Table of band gaps for crystals that contain indium

For 14 crystals that contain indium, the table gives the band gaps as calculated with HSE06@PBE in GPAW. Before these calculations, the structures had been relaxed with another method, r2SCAN. Mean atomic masses come straight from the formula, not from the calculations.

| crystal | structure | band gap (eV) | mean atomic mass (u) |
|---|---|---|---|
| CsInMo2O8 | P-3m1 | 6.00 | 47.3 |
| Al3InO6 | Pm | 3.48 | 29.2 |
| InPS4 | I-4 | 3.42 | 45.7 |
| InCl3 | R-3c | 3.29 | 55.3 |
| AlInB2N4 | Cm | 2.20 | 27.4 |
| InBr3 | R-3c | 2.01 | 88.6 |
| Ga5In3N8 | P3m1 | 1.46 | 50.3 |
| Al3GaIn2As6 | Cm | 1.39 | 69.2 |
| AlInSe3 | Cm | 1.32 | 75.7 |
| InP | R-3m | 1.15 | 72.9 |
| In5BN6 | R3 | 1.05 | 55.7 |
| InTlS2 | I222 | 1.04 | 95.8 |
| AlIn2As3 | Pm | 0.97 | 80.2 |
| AlIn2Sb3 | C222_1 | 0.78 | 103.7 |

In most cases, a crystal with a larger band gap has a lower mean atomic mass. The tendency does not hold for InBr3 and In5BN6: InBr3 has the larger band gap, 2.01 eV against 1.05 eV, but a higher mean atomic mass, 88.6 u against 55.7 u. The band gap of In5BN6 (1.05 eV) is close to that of InTlS2 (1.04 eV). Their mean atomic mass, however, differs clearly: 55.7 u for In5BN6, 95.8 u for InTlS2. Whether each of these crystals can be made is not shown by calculations of this kind, and a few of them exist only on paper.